The numbers in this table are calculated, not measured: band gap, formation energy and volume per atom for 8 crystals of space group Cm that contain phosphorus, from PBE runs in SIESTA. Calculated band gaps with PBE are, as a rule, smaller than what is measured.

| crystal | band gap (eV) | formation energy (eV/atom) | volume per atom (Å³) |
|---|---|---|---|
| In6Sb3As2P | 0.000 | -0.002 | 27.326 |
| In8AsP7 | 0.374 | -0.231 | 27.156 |
| Al4In3As6P | 0.849 | -0.397 | 25.754 |
| Au4Pb2SbAsP2 | 0.000 | 0.073 | 25.208 |
| Ga8AsP7 | 1.371 | -0.414 | 21.564 |
| Al8AsP7 | 1.480 | -0.629 | 21.402 |
| Al3Ga2InP5N | 0.000 | -0.464 | 20.031 |
| Ta4AsP3 | 0.000 | -0.830 | 16.364 |

The volume per atom of In6Sb3As2P is largest in the table at 27.326 Å³, while that of Ta4AsP3 is smallest at 16.364 Å³. In most cases the crystal with the larger volume per atom also has the higher formation energy.

Compare In8AsP7 with Au4Pb2SbAsP2: volume per atom is 27.156 Å³ and 25.208 Å³, formation energy is -0.231 eV/atom and 0.073 eV/atom. So In8AsP7 has the larger volume per atom but the lower formation energy. Mean volume per atom: 25.067 Å³ for the 4 crystals that contain indium, 21.134 Å³ for all others. Where only one element changes down a group, the volume per atom goes up every time: Al8AsP7 21.402 Å³, Ga8AsP7 21.564 Å³, In8AsP7 27.156 Å³.